Band gaps of crystals of space group R-3m

This table holds calculated band gaps for 9 crystals of space group R-3m. The method is r2SCAN, and the program is GPAW. The crystal structures were relaxed beforehand with PBE, a different method from the one used here. Mean atomic mass is given for reference. It is determined by the formula, not computed.

```
crystal     mean atomic mass (u)  band gap (eV)
LiGaF4                      25.4            5.0
MgZnO2                      30.4            3.1
MgZnS2                      38.5            1.7
Li7Ag2N3                    25.5            0.9
MgZnSe2                     61.9            0.8
GaInN2                      53.1            0.8
Ta8C5                      116.0            0.0
MgZn4GaOs2                  92.0            0.0
MgZnTe2                     86.2            0.0
```

Crystals with a larger band gap mostly have a lower mean atomic mass. Li7Ag2N3 and MgZnO2 are one counterexample. The band gap of MgZnO2 (3.1 eV) is larger than that of Li7Ag2N3 (0.9 eV), but the mean atomic mass of MgZnO2 (30.4 u) is higher than that of Li7Ag2N3 (25.5 u).